The minimum direct gaps shown here for 13 crystals that contain silicon come from LAK calculations run in VASP. All calculations start from structures relaxed with r2SCAN. The column for mean atomic mass is derived from the formula alone.

| crystal | minimum direct gap (eV) | mean atomic mass (u) |
|---|---|---|
| Si3Ge4Sn (R3m) | 0.44 | 61.69 |
| Si3Ge2SnC2 (Cm) | 0.52 | 46.53 |
| Si4Ge6SnPb (Pm) | 0.73 | 72.84 |
| SiGe3 (P3m1) | 0.78 | 61.49 |
| Si3Ge2 (Imm2) | 0.93 | 45.90 |
| Si2GeC (I-42d) | 1.06 | 35.20 |
| SiGe (R-3m) | 1.18 | 50.36 |
| Si2GeC5 (Cm) | 2.42 | 23.61 |
| Zr3SiO8 (P2/m) | 3.33 | 35.81 |
| Zn4Si3GeN8 (P1) | 4.03 | 33.15 |
| SiC (R3m) | 4.10 | 20.05 |
| HfSi2SnO8 (P2) | 4.56 | 40.11 |
| SiGeO4 (P321) | 4.64 | 27.45 |

With 4.64 eV, SiGeO4 has the largest minimum direct gap listed, while Si3Ge4Sn has the smallest at 0.44 eV. As a rule, a larger minimum direct gap goes with a lower mean atomic mass in this table, though not in every case. HfSi2SnO8 and Si2GeC5 go against this tendency. The minimum direct gap of HfSi2SnO8 is larger (4.56 eV against 2.42 eV), but its mean atomic mass is higher (40.11 u against 23.61 u). A mean minimum direct gap of 4.18 eV is found for the 3 crystals that contain oxygen, against 1.62 eV for the others. Some of these crystals exist only on paper, and calculations like these cannot show whether all of them can be made.